## Computed maximum atomic spin moment and gap between filled and empty levels for a set of sulfur-doped crystals

Listed below are maximum atomic spin moment and gap between filled and empty levels for 8 sulfur-doped crystals. None of the values is measured, since all come from PBEsol calculations in VASP 6.6.1.

| crystal | crystal structure | defect | max. spin moment of an atom (μB) | gap between filled and empty levels (eV) |
|---|---|---|---|---|
| LiCrPBr | P3m1 | S-doped, cell of 36 atoms | 2.901 | 0.000 |
| MgF2 | Pa-3 | S-doped, cell of 24 atoms | 0.484 | 1.109 |
| Cs2BrCl | P4/mmm | S-doped, +1.2% biaxial strain in the (001) plane, cell of 32 atoms | 0.476 | 0.000 |
| LiCl | Immm | S-doped, +1.6% biaxial strain in the (110) plane, cell of 32 atoms | 0.453 | 0.219 |
| CdCl2 | – | S-doped, sheet, cell of 36 atoms | 0.443 | 0.438 |
| LaBr3 | P6_3/m | S-doped, cell of 24 atoms | 0.420 | 0.413 |
| FeAs2 | Pnnm | S-doped, cell of 24 atoms | 0.406 | 0.000 |
| PbF2 | fluorite | S-doped, cell of 24 atoms | 0.330 | 0.000 |

Within this table, the maximum atomic spin moment and the gap between filled and empty levels show no evident correlation. S-doped MgF2 and S-doped Cs2BrCl have nearly the same maximum atomic spin moment, 0.484 μB and 0.476 μB. Their gaps between filled and empty levels differ clearly, at 1.109 eV and 0.000 eV.